The table gives transverse speed of sound, density and volume per atom of 16 crystals of space group Amm2. These are calculated values, obtained with MACE-MPA-0+D3(BJ) in MACE 0.3.16.

| crystal | transverse speed of sound (km/s) | density (g/cm³) | volume per atom (Å³) |
|---|---|---|---|
| Sr2ZrTiO6 | 3.454 | 5.13 | 13.3 |
| AlIn3O4 | 2.151 | 5.31 | 17.0 |
| K2PtI3Br | 1.280 | 4.47 | 39.0 |
| MgZn2CdO4 | 2.173 | 5.02 | 13.7 |
| Hf3Ge3N4O6 | 2.959 | 7.48 | 12.6 |
| CsScHf2O6 | 2.896 | 7.32 | 14.3 |
| GaIn3As4 | 1.999 | 5.42 | 27.3 |
| MgSiAs2O8 | 3.109 | 3.97 | 11.5 |
| GaIn3As3P | 2.110 | 5.24 | 26.6 |
| In4AsP3 | 2.297 | 4.90 | 26.6 |
| KScSn2O6 | 3.544 | 5.11 | 13.6 |
| Mg3CdO4 | 2.761 | 3.82 | 13.5 |
| KScHf2O6 | 3.255 | 6.46 | 13.8 |
| Mg2ZnCdO4 | 2.377 | 4.42 | 13.6 |
| Zn3CdO4 | 2.063 | 5.60 | 13.8 |
| KHf2BiO6 | 2.998 | 8.17 | 14.2 |

The transverse speed of sound ranges from 1.280 km/s for K2PtI3Br to 3.544 km/s for KScSn2O6. The trend is negative. Crystals whose volume per atom is larger usually show a lower transverse speed of sound. An exception: KScHf2O6 has a larger volume per atom than Mg3CdO4 (13.8 Å³, 13.5 Å³), but a higher transverse speed of sound (3.255 km/s, 2.761 km/s). Compare also CsScHf2O6 with MgZn2CdO4. The volume per atom is larger for CsScHf2O6 (14.3 Å³) than for MgZn2CdO4 (13.7 Å³). The transverse speed of sound does not follow. It is higher for CsScHf2O6 (2.896 km/s) than for MgZn2CdO4 (2.173 km/s).